Comparing crystals that contain beryllium by volume per atom and density

Here the calculated volume per atom and density are shown for 16 crystals that contain beryllium. The values come from PBE calculations carried out in VASP. The mean atomic mass is taken from the formula of each crystal and does not come from the calculations.

```
crystal          structure  mean atomic mass (u)  volume per atom (Å³)  density (g/cm³)
BeH4                 Im-3m                   2.6                  4.88              0.9
Be3H2                 P321                   5.8                 10.01              1.0
Be16H                   P1                   8.5                  7.67              1.8
Be7S                  Cmmm                  11.9                  9.58              2.1
BeB                WC type                   9.9                  7.71              2.1
Be3S5                Pm-3m                  23.4                 13.65              2.8
Zr2BeS4             P4/mmm                  45.7                 23.92              3.2
ZnBe3Se             P6/mmm                  34.3                 17.89              3.2
Be7Te                   P3                  23.8                 11.55              3.4
BeTeS4                Cmmm                  44.1                 19.97              3.7
ZnBe4Te               P6mm                  38.2                 15.47              4.1
VBe              rock salt                  30.0                 11.66              4.3
BeGa2             I4_1/amd                  49.5                 14.20              5.8
Be2BiSb3            P6/mmm                  98.7                 23.08              7.1
BeWN4               I4_1/a                  41.5                  8.73              7.9
TaBeBi3   cubic perovskite                 163.4                 25.20             10.8
```

The two ends of the volume per atom column are TaBeBi3, whose value of 25.20 Å³ is the largest, and BeH4, whose value of 4.88 Å³ is the smallest. As a general tendency, the mean atomic mass and the volume per atom rise together: crystals whose mean atomic mass is higher usually have a larger volume per atom. One exception is BeWN4 compared with Be3S5: its mean atomic mass is higher, 41.5 u against 23.4 u, but its volume per atom of 8.73 Å³ is smaller than the 13.65 Å³ of Be3S5. If only the 3 crystals that contain hydrogen are considered, the mean volume per atom is 7.52 Å³. The remaining crystals give a mean of 15.59 Å³.